# Elastic constant C12 and minimum optical phonon frequency of crystals of three elements

We calculated the elastic constant C12 and minimum optical phonon frequency of 11 crystals of three elements. The method was PBEsol, and the program was GPAW 26.7.0.

```json
[
  {"crystal": "CsCdSb", "structure": "P4/nmm", "C12 (GPa)": 9, "min. optical phonon at Γ (cm⁻¹)": 23.20},
  {"crystal": "ZnCdTe2", "structure": "R3m", "C12 (GPa)": 32, "min. optical phonon at Γ (cm⁻¹)": 33.77},
  {"crystal": "Mg2BrCl3", "structure": "P-6m2", "C12 (GPa)": 37, "min. optical phonon at Γ (cm⁻¹)": 44.60},
  {"crystal": "InPO4", "structure": "I4_1/amd", "C12 (GPa)": 42, "min. optical phonon at Γ (cm⁻¹)": 95.59},
  {"crystal": "Li2CdGe", "structure": "Heusler", "C12 (GPa)": 43, "min. optical phonon at Γ (cm⁻¹)": 91.93},
  {"crystal": "LaAlHg2", "structure": "Heusler", "C12 (GPa)": 65, "min. optical phonon at Γ (cm⁻¹)": 77.27},
  {"crystal": "LiGa2Au", "structure": "Heusler", "C12 (GPa)": 80, "min. optical phonon at Γ (cm⁻¹)": 113.69},
  {"crystal": "Ta2Al3Ni", "structure": "P6_3/mmc", "C12 (GPa)": 82, "min. optical phonon at Γ (cm⁻¹)": 112.74},
  {"crystal": "HfNiSi", "structure": "half-Heusler", "C12 (GPa)": 105, "min. optical phonon at Γ (cm⁻¹)": 247.31},
  {"crystal": "MnAl2Mo3", "structure": "P4mm", "C12 (GPa)": 124, "min. optical phonon at Γ (cm⁻¹)": 114.04},
  {"crystal": "CdSnO3", "structure": "R32", "C12 (GPa)": 153, "min. optical phonon at Γ (cm⁻¹)": 79.92}
]
```

The elastic constant C12 is highest for CdSnO3 (153 GPa) and lowest for CsCdSb (9 GPa). The elastic constant C12 and the minimum optical phonon frequency tend to rise together. A higher elastic constant C12 usually comes with a higher minimum optical phonon frequency. LiGa2Au and CdSnO3 are a counterexample. With 153 GPa against 80 GPa, CdSnO3 has the higher elastic constant C12. But its minimum optical phonon frequency is lower: 79.92 cm⁻¹, against 113.69 cm⁻¹ for LiGa2Au.